# Crystals that contain gallium and their effective electron mass and effective hole mass

We calculated the effective electron mass and effective hole mass of 10 crystals that contain gallium. The method was r2SCAN. The calculations ran in the unnamed plane-wave code. Structure relaxation was done separately, with PBE. The mean atomic mass is not a result of the calculations. It follows from the formula.

```
crystal        structure  electron mass (mₑ)  hole mass (mₑ)  mean atomic mass (u)
Lu4NbGaO10            Cc                0.59            6.01                  63.9
Al3GaIn4O12           R3                0.27            3.34                  40.1
Sc2GaInO6             P1                0.42            2.61                  37.0
Zn2Ga2CdO6           R3m                0.19            1.17                  43.5
InGaZnO4             R3m                0.21            1.17                  44.8
Sc7GaN8             C2/m                0.30            0.42                  31.0
Al5Ga4In3As12         P1                0.08            0.19                  69.1
Ga3As2P             Imm2                0.06            0.14                  65.0
GaAlSb2               Cm                0.09            0.14                  85.1
Al2Ga2InSb5          R3m                0.03            0.08                  91.7
```

No crystal in the table has an effective hole mass above that of Lu4NbGaO10, which is 6.01 mₑ. No crystal has one below that of Al2Ga2InSb5, which is 0.08 mₑ. The effective hole mass and the effective electron mass tend to rise together. There may be exceptions. Compare Zn2Ga2CdO6 with Sc7GaN8. Zn2Ga2CdO6 has an effective hole mass of 1.17 mₑ, Sc7GaN8 one of 0.42 mₑ. Still, Zn2Ga2CdO6 has a smaller effective electron mass, with 0.19 mₑ against 0.30 mₑ. Take the 5 crystals that contain oxygen. Their effective hole masses average 2.86 mₑ. The remaining crystals average 0.19 mₑ.